Table: bulk modulus and volume per atom of crystals of three elements

The table lists bulk modulus and volume per atom for 15 crystals of three elements, calculated with r2SCAN in VASP. The mean atomic mass is not a calculated result. It follows from the formula.

```
crystal,mean atomic mass (u),bulk modulus (GPa),volume per atom (Å³)
Al4Te3S (Pm-3m),65.35,62,23.203
CsAlS2 (C2/c),56.00,17,31.254
Sr4H7F (P-43m),31.38,41,16.660
Cu2HgCl4 (I-42m),67.07,20,23.952
Be2TeSe (I-42d),56.15,69,19.855
SrZrO3 (P4/mbm),45.37,158,14.001
Mg4SiGe (P4/mmm),32.99,58,21.243
Ga4Co3Ir (Im-3m),80.99,193,12.354
MgBi2O6 (P4_2/mnm),59.81,140,12.759
GaInP2 (P3m1),61.62,75,22.943
RuSbO3 (R3c),54.17,82,11.977
Cd2HgTe3 (P3m1),134.70,40,35.359
Al2SbP (P4/mmm),51.67,81,20.009
BaAuBi (P6_3/mmc),181.09,44,33.080
GaInP2 (P-4m2),61.62,77,22.866
```

As a rule, though not without exceptions, a crystal with a larger volume per atom has a lower bulk modulus. GaInP2 (P3m1) and Sr4H7F run against this: GaInP2 (P3m1) has the larger volume per atom (22.943 Å³ against 16.660 Å³), yet its bulk modulus is higher, 75 GPa against 41 GPa.